## Calculated surface energy and mean nearest-neighbour distance for films with (11-20) faces

The rows hold 10 films with (11-20) faces. Their surface energy and mean nearest-neighbour distance are calculated values, obtained with PET-OMAD-S in UPET 0.3.1.

```
crystal          crystal structure    film  surface energy (J/m²)  mean nearest-neighbour distance (Å)
BN(11-20)                 wurtzite  12.8 Å                    2.5                                1.520
MgO(11-20)                wurtzite   6.6 Å                    1.5                                1.927
Al4GaP5(11-20)                 R3m   3.9 Å                    0.8                                2.291
GeSnPbC(11-20)                 R3m   8.1 Å                    0.7                                2.300
CdZnS2(11-20)                 P3m1   7.9 Å                    0.4                                2.328
ZnHgTeSe(11-20)               P3m1   8.6 Å                    0.2                                2.500
In2SbAs(11-20)                P3m1   8.9 Å                    0.4                                2.668
HfNb2(11-20)                 P-3m1   9.4 Å                    1.8                                2.741
Ti2Sn(11-20)              P6_3/mmc   9.4 Å                    1.5                                2.751
Mg(11-20)                     R-3m   9.6 Å                    0.8                                3.123
```

The surface energy of BN(11-20) is the highest here, at 2.5 J/m². That of ZnHgTeSe(11-20) is the lowest, at 0.2 J/m². Here the surface energy of a crystal does not help to predict its mean nearest-neighbour distance.